For 7 crystals of space group P3m1 we calculated the transverse speed of sound and mean nearest-neighbour distance with LDA in CP2K, and the results are gathered in the table below.

```
crystal     transverse speed of sound (km/s)  mean nearest-neighbour distance (Å)
Cd4TeSeS2                               1.69                               2.5629
GaIn2Sb3                                2.08                               2.7109
AlGa2SbAs2                              2.76                               2.4646
GaAlAs2                                 3.06                               2.4332
GaAlP2                                  3.93                               2.3428
GaAlN2                                  4.94                               1.8931
MgSiN2                                  5.33                               1.7719
```

Crystals with a higher transverse speed of sound mostly have a smaller mean nearest-neighbour distance, although the trend is not strict. GaIn2Sb3 and Cd4TeSeS2 break the pattern: GaIn2Sb3 has the higher transverse speed of sound of the two (2.08 km/s versus 1.69 km/s), and still its mean nearest-neighbour distance (2.7109 Å) is larger than that of Cd4TeSeS2 (2.5629 Å).

The series GaAlN2 4.94 km/s, GaAlP2 3.93 km/s, GaAlAs2 3.06 km/s replaces one element by the next heavier one in its group, and the transverse speed of sound decreases each time. The transverse speed of sound ranges from 1.69 km/s for Cd4TeSeS2 up to 5.33 km/s for MgSiN2.